The table lists the band gap and mean nearest-neighbour distance of 9 films with (11-20) faces, calculated with PBE in VASP 6.6.1.

| crystal | crystal structure | film | band gap (eV) | mean nearest-neighbour distance (Å) |
|---|---|---|---|---|
| MgHf(11-20) | WC type | 7.6 Å | 0.0 | 2.9497 |
| Sb(11-20) | R-3m | 17.5 Å | 0.0 | 2.8751 |
| GeSn2Pb(11-20) | P3m1 | 9.2 Å | 0.0 | 2.7633 |
| Zn2CdTe3(11-20) | P3m1 | 4.5 Å | 2.2 | 2.6335 |
| Zn2BeHg2Te5(11-20) | R3m | 6.6 Å | 1.2 | 2.6273 |
| ZnPtAs2(11-20) | R3m | 6.1 Å | 0.0 | 2.4361 |
| TaNbCN(11-20) | P3m1 | 4.5 Å | 0.0 | 2.1074 |
| GaAlN2(11-20) | R-3m | 4.4 Å | 0.0 | 2.0282 |
| SiPbC2(11-20) | P6_3mc | 3.4 Å | 0.5 | 1.8762 |

In this table, the mean nearest-neighbour distance and the band gap show no clear relation.